Density and volume per atom of crystals of space group P4/mmm from calculation

For 15 crystals of space group P4/mmm I calculated the density and volume per atom with PBEsol, running the calculations in GPAW. The results are in the table that follows. The column for mean atomic mass needs no calculation. It follows from the formula of each crystal.

```
crystal     density (g/cm³)  mean atomic mass (u)  volume per atom (Å³)
CsRbSr2I6             3.771                 115.5                 50.86
Ge3SnTeSe3            6.074                  87.6                 23.96
K2CdHgCl6             3.589                  60.4                 27.94
SrCdF4                5.301                  46.0                 14.41
KCdI2Br               4.315                  97.0                 37.35
Rb2AgBiBr6            4.502                  96.7                 35.68
Na2BrF                2.922                  36.2                 20.58
Hf2Fe4SnC            11.495                  88.9                 12.84
KHf2BiO6              8.465                  70.1                 13.75
CsKSn2I6              4.186                 117.1                 46.45
Fe5Ni2Pt3            13.030                  98.2                 12.51
LiAs                  4.284                  40.9                 15.86
YScN2                 5.257                  40.5                 12.78
Sr2TeO                4.661                  79.7                 28.40
Ru8N5                10.465                  67.6                 10.72
```

On the whole, the volume per atom is smaller where the density is higher, though not in every case. KCdI2Br and Na2BrF go against this: with 4.315 g/cm³ against 2.922 g/cm³, KCdI2Br has the higher density, while its volume per atom (37.35 Å³) is larger than that of Na2BrF (20.58 Å³). I find KCdI2Br denser than Na2BrF even though its volume per atom is larger. Its atoms weigh 97.0 u on average, against 36.2 u in Na2BrF, and this outweighs the extra volume. The density ranges from 2.922 g/cm³ for Na2BrF to 13.030 g/cm³ for Fe5Ni2Pt3. The 3 crystals that contain bromine have a mean density of 3.913 g/cm³, the others one of 6.715 g/cm³.